Using mBEEF in VASP, the lattice parameter a and formation energy were calculated for 6 crystals of space group I4/mcm, and the results are tabulated below.

```
crystal   a (Å)  formation energy (eV/atom)
SrZrO3   5.7928                       -3.61
SrTiO3   5.5366                       -3.44
CaTiO3   5.3898                       -3.43
SrRuO3   5.5330                       -2.04
Mn2B     4.9795                       -0.09
Mn2C     4.8911                        0.34
```

On the whole, the lattice parameter a falls as the formation energy rises. For SrRuO3 and CaTiO3 the order is different: SrRuO3 has the higher formation energy (-2.04 eV/atom versus -3.43 eV/atom), while its lattice parameter a (5.5330 Å) is larger than that of CaTiO3 (5.3898 Å).